For this part of the report we calculated the maximum zone-centre phonon frequency without LO shift, minimum optical phonon frequency and minimum direct gap of 9 crystals that contain gallium using LDA in CP2K, and the results are collected in the table. The mean atomic mass in the table is not a calculated result, since it follows directly from the formula.

| crystal | structure | mean atomic mass (u) | max. phonon at Γ, no LO shift (cm⁻¹) | min. optical phonon at Γ (cm⁻¹) | minimum direct gap (eV) |
|---|---|---|---|---|---|
| AlGaCu2O4 | P-3m1 | 35.97 | 799.0 | 67 | 2.3 |
| AlGaB2P4 | P-42m | 30.28 | 684.5 | 152 | 0.6 |
| GaInO3 | P6_3/mmc | 46.51 | 672.8 | 87 | 1.8 |
| GaCuS2 | P6_3/mmc | 49.35 | 475.6 | 11 | 0.5 |
| AlGa2SbP2 | Imm2 | 58.36 | 413.6 | 69 | 0.7 |
| Ga4AsP3 | Pmm2 | 55.84 | 383.6 | 75 | 1.3 |
| Y2GaInS6 | P-6m2 | 55.47 | 369.1 | −158 | 0.3 |
| GaIn2P3 | I-4m2 | 65.38 | 351.3 | 63 | 0.7 |
| AlGa7Sb8 | Pmm2 | 93.07 | 329.6 | 40 | 0.2 |

The highest maximum zone-centre phonon frequency without LO shift we found belongs to AlGaCu2O4, at 799.0 cm⁻¹. The lowest belongs to AlGa7Sb8, at 329.6 cm⁻¹. When we compare the maximum zone-centre phonon frequency without LO shift with the mean atomic mass, we see that a higher maximum zone-centre phonon frequency without LO shift usually comes with a lower mean atomic mass. AlGa2SbP2 and Y2GaInS6 depart from this pattern. The maximum zone-centre phonon frequency without LO shift is higher for AlGa2SbP2 (413.6 cm⁻¹) than for Y2GaInS6 (369.1 cm⁻¹), yet the mean atomic mass of AlGa2SbP2, at 58.36 u, is higher than the 55.47 u found for Y2GaInS6. A quick word on reading the phonon table: any negative value is really an imaginary frequency, so the structure would not stay stable in this form.